The formation energies of crystals that contain tellurium

We computed the formation energies of 8 crystals that contain tellurium at the PBEsol level in VASP 6.6.1, and the table gathers the values. The mean atomic mass listed alongside is simply derived from each formula.

| crystal | structure | formation energy (eV/atom) | mean atomic mass (u) |
|---|---|---|---|
| HgPb3Te3Se | P4/mmm | −0.294 | 160.5 |
| NbBiTe4 | Imma | −0.200 | 135.4 |
| Cs2Ag8Te3Se3 | Pmm2 | −0.290 | 109.3 |
| Ge3PbTeSe3 | P4/mmm | −0.173 | 98.7 |
| MnZnTe2 | Pmmm | −0.073 | 93.9 |
| Li2FeP2Te6 | P312 | −0.209 | 81.6 |
| As2TeS2 | I4_1md | 0.158 | 68.3 |
| CrWMoTeO12 | P4 | −1.601 | 40.7 |

Of all the entries, As2TeS2 reaches the highest formation energy (0.158 eV/atom), while CrWMoTeO12 has the lowest formation energy (−1.601 eV/atom). The mean atomic mass and the formation energy do not appear to be related in any systematic way here. Not all of these crystals are necessarily accessible in practice, since calculations of this kind cannot show whether they can be made, and some exist only on paper.